Calculated values of the change in volume per atom and distance to the site's neighbours are reported here for 20 phosphorus-doped crystals. All calculations used PET-OMAD-S as implemented in UPET.

```
crystal	crystal structure	defect	change in volume (%)	mean distance to neighbours (Å)
InAs	rock salt	P-doped, cell of 32 atoms	-0.604	2.761
NbC	rock salt	P-doped, cell of 54 atoms	1.737	2.431
ZnSnAs2	I-42d	P-doped, cell of 32 atoms	-0.757	2.455
C	I4/mmm	P-doped, cell of 32 atoms	4.024	1.718
Cu2HgGeS4	Pmn2_1	P-doped, cell of 32 atoms	0.144	2.282
Ag2Te	P2_1/c	P-doped, cell of 24 atoms	-1.967	2.657
Re2C	P6_3/mmc	P-doped, cell of 24 atoms	2.882	2.268
PdAs2	Pa-3	P-doped, cell of 24 atoms	-0.905	2.413
ZrTi2C3	P-3m1	P-doped, cell of 24 atoms	3.633	2.373
Zn2Ni2SbAs	P4mm	P-doped, cell of 24 atoms	0.456	2.352
Co9S8	Fm-3m	P-doped, cell of 34 atoms	-0.053	2.209
SiGe4	R-3m	P-doped, cell of 70 atoms	0.039	2.424
IrTeSe	R3	P-doped, cell of 24 atoms	-2.460	2.456
SiGe3	P6_3mc	P-doped, cell of 32 atoms	0.118	2.431
Si3Ge	P2/m	P-doped, cell of 32 atoms	-0.379	2.360
Si7Sn	P-43m	P-doped, cell of 32 atoms	-0.471	2.351
SiSn5	P-3m1	P-doped, cell of 36 atoms	-1.472	2.492
RuB2	Pmmn	P-doped, cell of 24 atoms	3.584	2.040
Si2GeC	P6_3mc	P-doped, cell of 32 atoms	4.410	2.312
ScAlCO	R-3m	P-doped, cell of 32 atoms	3.092	2.248
```

As a rule, though not without exception, the crystals with a larger distance to the site's neighbours show a smaller change in volume per atom. The tendency does not hold for P-doped ZrTi2C3 and P-doped Co9S8. Although P-doped ZrTi2C3 has a larger distance to the site's neighbours (2.373 Å, against 2.209 Å for P-doped Co9S8), its change in volume per atom of 3.633 % is larger than the −0.053 % of P-doped Co9S8. Among the crystals listed, P-doped InAs has the largest distance to the site's neighbours (2.761 Å) and P-doped C the smallest (1.718 Å). With distance to the site's neighbours values of 2.209 Å and 2.248 Å, P-doped Co9S8 and P-doped ScAlCO are close in this respect. Their change in volume per atom, however, is −0.053 % and 3.092 % respectively.